For 8 point defects in crystals that contain zinc, the distance to the site's neighbours and substitution energy were calculated with PBEsol, using the unnamed code, and the results are collected in the following table.

```
crystal     crystal structure                      defect  mean distance to neighbours (Å)  substitution energy (eV)
Mg2ZnCdO4                P3m1   N-doped, cell of 32 atoms                           2.0026                      4.30
MgZn2O3                  P3m1  Ag-doped, cell of 48 atoms                           2.1869                      3.95
ZnSiP2                  I-42d  Sb-doped, cell of 32 atoms                           2.5457                      2.17
Zn2SiO4                 I-42d  In-doped, cell of 42 atoms                           2.1244                      1.56
ZnBe6Ni                  R-3m  Fe-doped, cell of 32 atoms                           2.4322                      0.12
ZnSnP2                  I-42d  Er-doped, cell of 32 atoms                           2.6661                     -0.21
Cu2ZnSnSe4              I-42m   Y-doped, cell of 32 atoms                           2.6942                     -2.45
Cu2ZnSnS4                 I-4  Lu-doped, cell of 32 atoms                           2.5217                     -2.71
```

The substitution energy is highest for N-doped Mg2ZnCdO4, at 4.30 eV, and lowest for Lu-doped Cu2ZnSnS4, at -2.71 eV. The substitution energy and the distance to the site's neighbours tend to move in opposite directions: where the substitution energy is higher, the distance to the site's neighbours is usually smaller.

Sb-doped ZnSiP2 and Fe-doped ZnBe6Ni form an exception: with substitution energy values of 2.17 eV and 0.12 eV, the distance to the site's neighbours of Sb-doped ZnSiP2 (2.5457 Å) is larger than that of Fe-doped ZnBe6Ni (2.4322 Å). Of the crystals in the table, 3 contain tin. Their mean substitution energy is -1.79 eV, and that of the others 2.42 eV.